Band gap, electron affinity and ionisation energy of films that contain phosphorus

For 10 films that contain phosphorus, band gap, electron affinity and ionisation energy were calculated with PBE+D3(BJ) using GPAW and are tabulated below. Structures were relaxed beforehand with PBE.

| crystal | crystal structure | film | band gap (eV) | electron affinity (eV) | ionisation energy (eV) |
|---|---|---|---|---|---|
| AlInP2(11-20) | R3m | 6.1 Å | 0.66 | 4.787 | 5.45 |
| Ga3In2P5(100) | Imm2 | 6.0 Å | 0.70 | 4.683 | 5.39 |
| Al4SbAsP2(010) | Cm | 10.1 Å | 0.70 | 4.522 | 5.23 |
| Al2Ga2BiSb2P(11-20) | – | 9 Å, P at the surface | 0.61 | 4.155 | 4.77 |
| Ga6As5P(010) | Cm | 12.1 Å | 1.02 | 3.944 | 4.96 |
| AlIn2As2P(010) | Cm | 8.4 Å | 1.26 | 3.937 | 5.20 |
| Al2Ga2InAs2P3(010) | Cm | 8.0 Å | 1.32 | 3.921 | 5.24 |
| Ga2PN(11-20) | R3m | 3.6 Å | 2.28 | 3.411 | 5.69 |
| InP(10-10) | wurtzite | 3.6 Å | 1.86 | 3.402 | 5.26 |
| LiZnP(110) | half-Heusler | 10.2 Å | 1.19 | 2.959 | 4.15 |

On the whole, the band gap is smaller where the electron affinity is larger. The trend does not hold for Ga3In2P5(100) and Al2Ga2BiSb2P(11-20). Ga3In2P5(100) has the larger electron affinity, 4.683 eV against 4.155 eV, but its band gap is larger, 0.70 eV against 0.61 eV. For the 5 crystals that contain aluminium, the band gap averages 0.91 eV. The remaining crystals average 1.41 eV. Ga2PN(11-20) has the largest band gap (2.28 eV), Al2Ga2BiSb2P(11-20) the smallest band gap (0.61 eV).